**Calculated formation energy and band gap for crystals of space group C2/m that contain oxygen**

Here we look at 13 crystals of space group C2/m that contain oxygen. The table shows their formation energy and band gap. We calculated these values with PBE, using VASP 6.6.1.

<table>
<tr><th>crystal</th><th>formation energy (eV/atom)</th><th>band gap (eV)</th></tr>
<tr><td>La4Y2O9</td><td>−3.468</td><td>3.92</td></tr>
<tr><td>LaScO3</td><td>−3.383</td><td>3.73</td></tr>
<tr><td>Sr2HfTiO6</td><td>−3.274</td><td>2.63</td></tr>
<tr><td>LaLuSc2Al4O12</td><td>−3.207</td><td>3.74</td></tr>
<tr><td>LaYCu2O4</td><td>−2.370</td><td>2.56</td></tr>
<tr><td>Li2NbMn3O8</td><td>−2.034</td><td>0.00</td></tr>
<tr><td>V2Zn2O7</td><td>−2.033</td><td>2.23</td></tr>
<tr><td>Sc2CoIrO6</td><td>−2.013</td><td>0.35</td></tr>
<tr><td>Li3V2SbO6</td><td>−1.880</td><td>0.00</td></tr>
<tr><td>LaInCu2O4</td><td>−1.691</td><td>1.09</td></tr>
<tr><td>HfIrRu2O8</td><td>−1.532</td><td>0.00</td></tr>
<tr><td>Mn4HgO8</td><td>−1.526</td><td>0.15</td></tr>
<tr><td>As4TeSeO4</td><td>−0.531</td><td>0.29</td></tr>
</table>

Some crystals contain lanthanum. There are 5 of them. On average, their band gap is 3.01 eV. For the others, the average is 0.71 eV. The band gap and the formation energy tend to move in opposite directions. Where the band gap is larger, the formation energy is usually lower. A few crystals may not follow this. Take LaInCu2O4 and Li2NbMn3O8 as a counterexample. Their band gap values are 1.09 eV and 0.00 eV. Their formation energy values are −1.691 eV/atom and −2.034 eV/atom. So LaInCu2O4 has the larger band gap, but its formation energy is higher.